Table of maximum atomic spin moment, work function and density of states near the Fermi level for films with (001) faces

Calculations with RPBE in GPAW gave the maximum atomic spin moment, work function and density of states near the Fermi level of the 9 films with (001) faces listed here. The geometries used here came from an earlier relaxation with PBEsol.

```
crystal,crystal structure,film,max. spin moment of an atom (μB),work function (eV),DOS within 0.2 eV of the Fermi level (states/eV per atom)
MnS(001),–,"12 Å, Mn at the surface",3.94,3.8,0.58
Mn3Cd2S5(001),–,"12 Å, Cd at the surface",3.89,2.8,0.43
Co(001),fcc,3.5 Å,1.80,3.2,1.22
Al2Fe5B3(001),–,"7 Å, Al at the surface",1.76,3.9,0.63
Ga2Fe5B3(001),–,"7 Å, Ga at the surface",1.74,4.1,0.65
Co3Ru2(001),–,"9 Å, Ru at the surface",1.73,4.9,1.39
FeB(001),–,"7 Å, B at the surface",1.71,4.8,0.78
Co3Cu2(001),–,"9 Å, Cu at the surface",1.65,4.4,0.95
Fe5B3P2(001),–,"7 Å, P at the surface",1.50,4.8,0.62
```

Crystals with a larger maximum atomic spin moment tended to have a smaller work function. The tendency did not hold for Co3Ru2(001) and Co3Cu2(001). With a larger maximum atomic spin moment (1.73 μB against 1.65 μB), Co3Ru2(001) nevertheless had the larger work function of the two (4.9 eV against 4.4 eV).

Taken separately, the 4 crystals that contain boron averaged 1.68 μB in maximum atomic spin moment, while the others averaged 2.60 μB. The largest maximum atomic spin moment was calculated for MnS(001), at 3.94 μB, and the smallest maximum atomic spin moment for Fe5B3P2(001), at 1.50 μB. For Al2Fe5B3(001) the maximum atomic spin moment came to 1.76 μB and for Co3Ru2(001) to 1.73 μB, almost the same, yet the work function was 3.9 eV for Al2Fe5B3(001) and 4.9 eV for Co3Ru2(001).